Data on films that contain tellurium: minimum direct gap, mean nearest-neighbour distance, surface energy and electron affinity

All minimum direct gap, mean nearest-neighbour distance, surface energy and electron affinity values for the 13 films that contain tellurium below were calculated in VASP 6.6.1 at the PBEsol level.

```
crystal            crystal structure    film  minimum direct gap (eV)  mean nearest-neighbour distance (Å)  surface energy (J/m²)  electron affinity (eV)
BaTe(110)                  rock salt   4.9 Å                     2.37                               3.2911                   0.47                     2.2
MgTe(11-20)                 wurtzite   9.1 Å                     2.68                               2.7393                   0.33                     3.3
Mg3HgTe2S2(11-20)               P3m1   6.5 Å                     2.06                               2.5060                   0.33                     3.5
Zn2TeSe(100)                  Pmn2_1   8.3 Å                     2.09                               2.4459                   0.29                     3.5
MgHgTe2(11-20)                   R3m   4.6 Å                     1.94                               2.7304                   0.23                     3.5
MgCd2Te2Se(010)                   Cm   6.7 Å                     1.83                               2.6390                   0.34                     3.7
CdTe(11-20)                 wurtzite   9.2 Å                     1.66                               2.7644                   0.24                     3.8
Pb5Te2Se3(110)                  C2/m   8.3 Å                     0.89                               2.9071                   0.42                     3.8
ZnTe(10-10)                   P6_3mc  11.1 Å                     1.29                               2.5716                   0.39                     3.8
ZnHg4Te5(11-20)                  R3m   9.1 Å                     0.78                               2.7163                   0.17                     4.2
Cd5TeS4(11-20)                   R3m   8.4 Å                     1.42                               2.5058                   0.32                     4.2
MgHgTeSe(11-20)                  R3m  11.1 Å                     1.00                               2.6539                   0.27                     4.4
GaInTeS(100)                  Pmn2_1   6.1 Å                     0.46                               2.5169                   0.53                     4.8
```

The minimum direct gap and the electron affinity tend to move in opposite directions: where the minimum direct gap is larger, the electron affinity is mostly smaller. The tendency does not hold for every pair. Cd5TeS4(11-20) has the larger minimum direct gap (1.42 eV against 0.89 eV for Pb5Te2Se3(110)), yet its electron affinity of 4.2 eV is larger than that of Pb5Te2Se3(110), at 3.8 eV. Among the entries, MgTe(11-20) has the largest minimum direct gap at 2.68 eV, while GaInTeS(100) has the smallest, at 0.46 eV.